# The mean nearest-neighbour distance, Poisson's ratio, Debye temperature and bulk modulus of selected crystals that contain copper, as calculated

Each row of the table corresponds to one of 7 crystals that contain copper and gives its mean nearest-neighbour distance, Poisson's ratio, Debye temperature and bulk modulus. The values were calculated with EAM using LAMMPS.

| crystal | mean nearest-neighbour distance (Å) | Poisson's ratio | elastic Debye temperature (K) | bulk modulus (GPa) |
|---|---|---|---|---|
| Ni3Cu (Cu3Au type) | 2.5057 | 0.2904 | 450.44 | 168 |
| CoNi2Cu (P2/m) | 2.5046 | 0.3045 | 433.71 | 168 |
| CoCu (Amm2) | 2.5073 | 0.3097 | 388.52 | 141 |
| Co5Cu3 (Pmm2) | 2.4963 | 0.3184 | 394.43 | 152 |
| CoCu3 (P6_3/mmc) | 2.5250 | 0.3234 | 360.68 | 133 |
| Co3Cu (Cu3Au type) | 2.5182 | 0.3351 | 394.04 | 167 |
| Al2Cu2Ag (R3m) | 2.7218 | 0.3606 | 317.06 | 113 |

Among the crystals listed, the largest mean nearest-neighbour distance belongs to Al2Cu2Ag (2.7218 Å) and the smallest mean nearest-neighbour distance to Co5Cu3 (2.4963 Å). The mean nearest-neighbour distances and Debye temperatures in the table broadly move in opposite directions, so that a crystal with a larger mean nearest-neighbour distance usually has a lower Debye temperature. Set against Co5Cu3, Ni3Cu breaks the pattern: with 2.5057 Å its mean nearest-neighbour distance is larger than the 2.4963 Å of Co5Cu3, but with 450.44 K its Debye temperature is higher than the 394.43 K of Co5Cu3.